This table collects calculated density, volume per atom, effective electron mass and minimum direct gap for 6 crystals that contain zirconium. The calculations were carried out in VASP with TPSS.

| crystal | density (g/cm³) | volume per atom (Å³) | electron mass (mₑ) | minimum direct gap (eV) |
|---|---|---|---|---|
| BaZrO3 (cubic perovskite) | 6.1 | 14.96 | 0.497 | 3.531 |
| BaSrZr2O6 (Fm-3m) | 5.7 | 14.70 | 0.498 | 3.357 |
| Ca2ZrPbO6 (P4/mmm) | 5.4 | 14.62 | 0.231 | 1.520 |
| SrZrO3 (cubic perovskite) | 5.2 | 14.44 | 0.499 | 3.777 |
| CaZrO3 (cubic perovskite) | 4.2 | 14.07 | 0.516 | 3.811 |
| MgZrO3 (cubic perovskite) | 3.9 | 13.78 | 0.245 | 1.183 |

Sorting the crystals by density gives exactly the same order as sorting them by volume per atom, with no exceptions.